Calculated substitution energy, change in volume per atom and distance to the site's neighbours for palladium-doped crystals that contain silicon

The table below lists the substitution energy, change in volume per atom and distance to the site's neighbours of 13 palladium-doped crystals that contain silicon, all calculated with PET-OMat-S in UPET 0.3.1.

```json
[
  {"crystal": "Si3N4", "crystal structure": "P31c", "defect": "Pd-doped, cell of 28 atoms", "substitution energy (eV)": 7.805, "change in volume (%)": 2.954, "mean distance to neighbours (Å)": 2.00},
  {"crystal": "SiO2", "crystal structure": "P4_2/mnm", "defect": "Pd-doped, cell of 24 atoms", "substitution energy (eV)": 7.451, "change in volume (%)": 4.290, "mean distance to neighbours (Å)": 1.95},
  {"crystal": "LaIrSi3", "crystal structure": "I4mm", "defect": "Pd-doped, cell of 25 atoms", "substitution energy (eV)": 0.661, "change in volume (%)": 0.199, "mean distance to neighbours (Å)": 2.44},
  {"crystal": "NiSi2", "crystal structure": "fluorite", "defect": "Pd-doped, cell of 24 atoms", "substitution energy (eV)": 0.659, "change in volume (%)": 2.622, "mean distance to neighbours (Å)": 2.45},
  {"crystal": "CoSi2", "crystal structure": "fluorite", "defect": "Pd-doped, cell of 24 atoms", "substitution energy (eV)": 0.560, "change in volume (%)": 3.117, "mean distance to neighbours (Å)": 2.47},
  {"crystal": "TiNiSi4", "crystal structure": "R-3m", "defect": "Pd-doped, cell of 24 atoms", "substitution energy (eV)": 0.555, "change in volume (%)": 2.500, "mean distance to neighbours (Å)": 2.47},
  {"crystal": "NiMoSi", "crystal structure": "half-Heusler", "defect": "Pd-doped, cell of 24 atoms", "substitution energy (eV)": 0.418, "change in volume (%)": 3.394, "mean distance to neighbours (Å)": 2.71},
  {"crystal": "NbPt4MoSi6", "crystal structure": "Pm", "defect": "Pd-doped, cell of 24 atoms", "substitution energy (eV)": 0.339, "change in volume (%)": -0.153, "mean distance to neighbours (Å)": 2.49},
  {"crystal": "NiRuSi4", "crystal structure": "P4/mmm", "defect": "Pd-doped, cell of 24 atoms", "substitution energy (eV)": 0.140, "change in volume (%)": 0.426, "mean distance to neighbours (Å)": 2.50},
  {"crystal": "Pt2SiGe", "crystal structure": "Pm", "defect": "Pd-doped, cell of 32 atoms", "substitution energy (eV)": 0.069, "change in volume (%)": -0.077, "mean distance to neighbours (Å)": 2.72},
  {"crystal": "HfTiIr2Si4", "crystal structure": "Pm", "defect": "Pd-doped, cell of 32 atoms", "substitution energy (eV)": -0.102, "change in volume (%)": 0.549, "mean distance to neighbours (Å)": 2.72},
  {"crystal": "NiPtSi2", "crystal structure": "Pmn2_1", "defect": "Pd-doped, cell of 32 atoms", "substitution energy (eV)": -0.173, "change in volume (%)": 1.258, "mean distance to neighbours (Å)": 2.66},
  {"crystal": "CoCuSi4", "crystal structure": "R-3m", "defect": "Pd-doped, cell of 24 atoms", "substitution energy (eV)": -1.146, "change in volume (%)": 1.216, "mean distance to neighbours (Å)": 2.46}
]
```

On the whole, the distance to the site's neighbours goes down as the substitution energy goes up: where the substitution energy is higher, the distance to the site's neighbours tends to be smaller. The tendency does not hold everywhere. Compare Pd-doped NiMoSi and Pd-doped CoCuSi4: the substitution energy is 0.418 eV for Pd-doped NiMoSi and −1.146 eV for Pd-doped CoCuSi4, while the distance to the site's neighbours is 2.71 Å for Pd-doped NiMoSi and 2.46 Å for Pd-doped CoCuSi4, so the distance to the site's neighbours of Pd-doped NiMoSi is larger. The highest substitution energy belongs to Pd-doped Si3N4 (7.805 eV). The lowest substitution energy belongs to Pd-doped CoCuSi4 (−1.146 eV).

Each defect is neutral, and its energy is computed for atoms exchanged with the pure elements.